# Density, volume per atom and band gap in crystals of space group I-4, computed values

Calculated values only: density, volume per atom and band gap of 13 crystals of space group I-4, obtained with GPAW at the PBEsol level. Mean atomic mass follows from the chemical formula alone and is given for comparison.

```
crystal	density (g/cm³)	volume per atom (Å³)	band gap (eV)	mean atomic mass (u)
CsZnPS4	2.9	29.07	2.6	51.07
MgSi2GeN4	3.8	11.42	0.0	26.14
Al4GaAs5	4.0	22.98	1.4	55.23
Ga2CdS4	4.0	22.37	2.1	54.30
Si4SnC5	4.3	11.30	1.5	29.11
ZnCdGe2P4	4.4	20.96	1.0	55.87
Mg4HgTe5	4.6	33.54	1.7	93.58
HfC5N8	4.7	8.93	1.1	25.04
CaMgMo2Se8	4.9	25.27	0.0	74.00
Cd2SiGeAs4	5.3	24.33	0.1	78.15
LaTiSnO6	5.5	13.44	0.0	44.61
AlGaHgTe4	6.1	31.54	1.1	115.38
AlGa4Bi5	7.1	31.73	0.0	135.08
```

Between HfC5N8 (8.93 Å³) and Mg4HgTe5 (33.54 Å³) lies the whole spread of volume per atom in this table. A larger volume per atom tends to come with a higher mean atomic mass in this set. Not every pair fits. CsZnPS4 has 29.07 Å³ for the volume per atom and ZnCdGe2P4 has 20.96 Å³, but the mean atomic mass of CsZnPS4 (51.07 u) is lower than that of ZnCdGe2P4 (55.87 u). Splitting the table, the 3 crystals that contain aluminium give a mean volume per atom of 28.75 Å³, and the remaining ones 20.06 Å³. With PBEsol, calculated band gaps usually come out smaller than measured values. Some of these crystals exist only on paper. Calculations like these cannot say which ones can be made.